This page lists the electron affinity and band gap of 10 films with (110) faces. I calculated all values with PBE in the unnamed code.

<table>
<tr><th>crystal</th><th>crystal structure</th><th>film</th><th>electron affinity (eV)</th><th>band gap (eV)</th></tr>
<tr><td>GeSn(110)</td><td>zinc blende</td><td>11.0 Å, H-capped</td><td>4.2</td><td>0.29</td></tr>
<tr><td>BP(110)</td><td>–</td><td>11 Å, P at the surface</td><td>5.3</td><td>0.25</td></tr>
<tr><td>KCl(110)</td><td>–</td><td>11 Å, K at the surface</td><td>1.5</td><td>4.29</td></tr>
<tr><td>CdTe(110)</td><td>zinc blende</td><td>9.4 Å</td><td>3.9</td><td>1.39</td></tr>
<tr><td>InAs(110)</td><td>zinc blende</td><td>19.7 Å</td><td>4.6</td><td>0.27</td></tr>
<tr><td>Ga2SbP(110)</td><td>–</td><td>9 Å, P at the surface</td><td>4.3</td><td>0.38</td></tr>
<tr><td>GaP(110)</td><td>zinc blende</td><td>5.8 Å</td><td>4.9</td><td>0.51</td></tr>
<tr><td>SnSe2(110)</td><td>I-42d</td><td>8.9 Å</td><td>4.9</td><td>1.26</td></tr>
<tr><td>CsCl(110)</td><td>–</td><td>14 Å, Cl at the surface</td><td>1.0</td><td>4.33</td></tr>
<tr><td>AlP(110)</td><td>zinc blende</td><td>11.6 Å</td><td>4.5</td><td>1.28</td></tr>
</table>

Of all entries, CsCl(110) has the largest band gap, at 4.33 eV, and BP(110) has the smallest, at 0.25 eV. I see a general tendency for a larger electron affinity to go with a smaller band gap.

One case against the trend: for SnSe2(110) the electron affinity is 4.9 eV and the band gap is 1.26 eV, for GeSn(110) the electron affinity is 4.2 eV and the band gap is 0.29 eV. The larger electron affinity here comes with the larger band gap. The 4 crystals that contain phosphorus have a mean band gap of 0.60 eV. The others average 1.97 eV.